### Lattice parameter c, volume per atom and lattice parameter b for a set of crystals of space group Amm2 that contain boron

The table lists the lattice parameter c, volume per atom and lattice parameter b of 6 crystals of space group Amm2 that contain boron, calculated with LDA in the unnamed plane-wave code.

```json
[
  {"crystal": "Rh3OsB8", "c (Å)": 7.975, "volume per atom (Å³)": 8.9, "b (Å)": 5.794},
  {"crystal": "Fe3OsB8", "c (Å)": 7.600, "volume per atom (Å³)": 7.7, "b (Å)": 5.516},
  {"crystal": "Ru3OsB8", "c (Å)": 8.023, "volume per atom (Å³)": 8.7, "b (Å)": 5.670},
  {"crystal": "Ti6BC3", "c (Å)": 7.983, "volume per atom (Å³)": 10.3, "b (Å)": 8.416},
  {"crystal": "V6BC3", "c (Å)": 7.679, "volume per atom (Å³)": 8.9, "b (Å)": 7.885},
  {"crystal": "Mo6BC3", "c (Å)": 8.479, "volume per atom (Å³)": 10.7, "b (Å)": 8.617}
]
```

The volume per atom mostly increases with the lattice parameter b, so a larger lattice parameter b usually means a larger volume per atom. Mo6BC3 shows the largest volume per atom, 10.7 Å³. At the other end, Fe3OsB8 has the smallest volume per atom, 7.7 Å³.

The volumes from LDA are usually slightly smaller than measured. Consequently, the densities are slightly overestimated.